Calculations with PBE in VASP 6.6.1 supplied the maximum gap near the Fermi level and substitution energy shown below for 14 gallium-doped crystals.

| crystal | crystal structure | defect | max. gap near the Fermi level (eV) | substitution energy (eV) |
|---|---|---|---|---|
| SiGe | Amm2 | Ga-doped, −1.2% biaxial strain in the (100) plane, cell of 32 atoms | 0.2 | 0.32 |
| ZnCdSeS | R3m | Ga-doped, cell of 28 atoms | 0.6 | 0.95 |
| SiO2 | P1 | Ga-doped, cell of 24 atoms | 5.1 | 5.57 |
| ScAlO3 | R32 | Ga-doped, cell of 40 atoms | 4.2 | 2.87 |
| HfGeO4 | Cmmm | Ga-doped, cell of 24 atoms | 1.9 | 0.95 |
| SiGeO4 | Pnc2 | Ga-doped, cell of 24 atoms | 3.0 | 1.09 |
| Rb2TiCl6 | Fm-3m | Ga-doped, cell of 36 atoms | 2.1 | 4.56 |
| ZnSnO3 | R3c | Ga-doped, cell of 40 atoms | 0.8 | -0.35 |
| BaMgMnO3 | Imm2 | Ga-doped, cell of 36 atoms | 0.8 | 3.46 |
| Cu2ZnSnS4 | I-4 | Ga-doped, cell of 32 atoms | 0.4 | -0.66 |
| Si5Ge | Imm2 | Ga-doped, cell of 30 atoms | 0.6 | 0.51 |
| MgZn3O4 | P3m1 | Ga-doped, cell of 32 atoms | 1.0 | -0.13 |
| MgZnO2 | Ama2 | Ga-doped, cell of 32 atoms | 1.7 | 0.12 |
| Y2Ge2O7 | Fd-3m | Ga-doped, cell of 44 atoms | 3.1 | 1.61 |

On the whole, the substitution energy is higher where the maximum gap near the Fermi level is larger. The tendency does not hold for Ga-doped HfGeO4 and Ga-doped BaMgMnO3. With a maximum gap near the Fermi level of 1.9 eV, Ga-doped HfGeO4 exceeds Ga-doped BaMgMnO3 (0.8 eV), while its substitution energy of 0.95 eV is lower than the 3.46 eV of Ga-doped BaMgMnO3. A further exception is found in Ga-doped MgZn3O4 and Ga-doped ZnCdSeS. Although the maximum gap near the Fermi level of Ga-doped MgZn3O4 is larger, at 1.0 eV compared with 0.6 eV, its substitution energy (-0.13 eV) is lower than that of Ga-doped ZnCdSeS (0.95 eV).